The densities of states near the Fermi level of 9 crystals that contain nickel were computed with the unnamed plane-wave code, using r2SCAN+rVV10, and are shown in the following table. The calculations used structures that had first been relaxed with PBEsol. The mean atomic mass in the table is not a result of the calculations. It follows directly from the formula.

```
crystal     structure  DOS within 0.2 eV of the Fermi level (states/eV per atom)  mean atomic mass (u)
NiCu2Ag        P2_1/m                                                      0.497                    73
Cd3Ni3Te4          Pm                                                      0.453                   102
Ni3Au3Sn2        R-3m                                                      0.425                   126
Ni2SiGe          P2_1                                                      0.333                    55
Ti2NiIrSi4         Pm                                                      0.425                    57
NiRu             P3m1                                                      1.197                    80
CoNiSi2          P2_1                                                      0.385                    43
Ni4Si3Ge           Pm                                                      0.260                    49
Ni3Cu3Sn2         R3m                                                      0.434                    76
```

Crystals with a higher mean atomic mass mostly have a higher density of states near the Fermi level as well. One exception is Ni3Au3Sn2. Its mean atomic mass is higher than that of NiCu2Ag (126 u against 73 u), and still its density of states near the Fermi level, at 0.425 states/eV per atom, is lower than that of NiCu2Ag, at 0.497 states/eV per atom. No crystal in the table exceeds the density of states near the Fermi level of NiRu, which is 1.197 states/eV per atom, and none falls below that of Ni4Si3Ge, which is 0.260 states/eV per atom.